# Formation energy and volume per atom of crystals that contain erbium

For 14 crystals that contain erbium I calculated the formation energy and volume per atom with PBE, using VASP 6.6.1. The results are in the table below. The mean atomic mass is not a calculated result. It follows from the formula.

```
crystal       structure  formation energy (eV/atom)  volume per atom (Å³)  mean atomic mass (u)
Er8Ga3Co         P6_3mc                      -0.418                  24.4                 133.8
ErMnIn3          P4/mmm                      -0.163                  22.5                 113.3
Er4Ga8Co3Sn8     P4/mmm                      -0.297                  20.5                 102.3
ErNi4Sn6          I-42m                      -0.272                  19.8                 101.3
Er2Cr2Al           C2/c                       0.130                  21.1                  93.1
Er3Ni7B2       P6_3/mmc                      -0.536                  13.0                  77.9
ErIn2Ni9         P4/mbm                      -0.219                  13.5                  77.1
Er2Ni12As7          P-6                      -0.526                  13.7                  74.4
SrErMn10           Pmmm                       0.239                  15.6                  67.0
Er3V2C6          P6_3/m                      -0.364                  13.3                  61.4
Er2V3Cu9P7           Pm                      -0.494                  13.7                  60.8
Er3Ni20C6         Fm-3m                      -0.010                  10.4                  60.3
ErVO4             I-4m2                      -2.620                  13.6                  47.0
ErCr3B3C           Cmcm                       0.008                  10.0                  46.0
```

The largest volume per atom in the table belongs to Er8Ga3Co (24.4 Å³), the smallest to ErCr3B3C (10.0 Å³). I see a general tendency for a larger volume per atom to go with a higher mean atomic mass. One case against the trend: for Er2V3Cu9P7 the volume per atom is 13.7 Å³ and the mean atomic mass is 60.8 u, for Er3Ni7B2 the volume per atom is 13.0 Å³ and the mean atomic mass is 77.9 u. The larger volume per atom here comes with the lower mean atomic mass. The 3 crystals that contain carbon have a mean volume per atom of 11.2 Å³. The others average 17.4 Å³.